### The effective electron mass, density and formation energy of crystals of space group P2 from calculation

The following table reports calculated values of the effective electron mass, density and formation energy for 17 crystals of space group P2, obtained at the PBE level in CP2K 2026.2.

| crystal | electron mass (mₑ) | density (g/cm³) | formation energy (eV/atom) |
|---|---|---|---|
| HfSiGeSe6 | 0.47 | 3.64 | -0.34 |
| HfGePbO6 | 1.39 | 4.62 | -1.70 |
| HfSiSnO6 | 0.91 | 3.83 | -2.37 |
| ZrSn3O8 | 0.28 | 6.29 | -1.91 |
| SnSiO4 | 0.52 | 3.77 | -1.90 |
| LuScTaNbO8 | 2.92 | 7.02 | -3.18 |
| SiSn3O8 | 0.17 | 6.26 | -1.63 |
| TaAl2BiO8 | 0.50 | 7.29 | -2.21 |
| LuScTa2O8 | 1.87 | 8.04 | -3.26 |
| SiSnCO6 | 0.72 | 3.56 | -1.46 |
| ZrSnTeS3 | 0.55 | 3.53 | -0.67 |
| Zr3HfO8 | 1.58 | 6.37 | -3.45 |
| TiSn3O8 | 0.29 | 6.09 | -1.80 |
| HfSiGePbO8 | 0.28 | 7.71 | -1.97 |
| LuYTa2O8 | 1.98 | 8.45 | -3.30 |
| TaAl2SbO8 | 0.61 | 6.45 | -2.39 |
| ZrSiGePbO8 | 0.32 | 6.52 | -1.90 |

ZrSnTeS3 has the lowest density in the table, 3.53 g/cm³, whereas that of LuYTa2O8, 8.45 g/cm³, is the highest. On the whole, the formation energy and the density move in opposite directions: where the formation energy is higher, the density is usually lower. A counterexample is provided by HfSiGePbO8, whose formation energy is higher than that of Zr3HfO8 (-1.97 eV/atom against -3.45 eV/atom) while its density is higher (7.71 g/cm³ against 6.37 g/cm³). HfSiSnO6 and TaAl2SbO8 have nearly the same formation energy, -2.37 eV/atom and -2.39 eV/atom, but clearly different densities, 3.83 g/cm³ and 6.45 g/cm³. A mean density of 7.84 g/cm³ is found for the 3 crystals that contain lutetium, whereas the others reach an average of 5.42 g/cm³.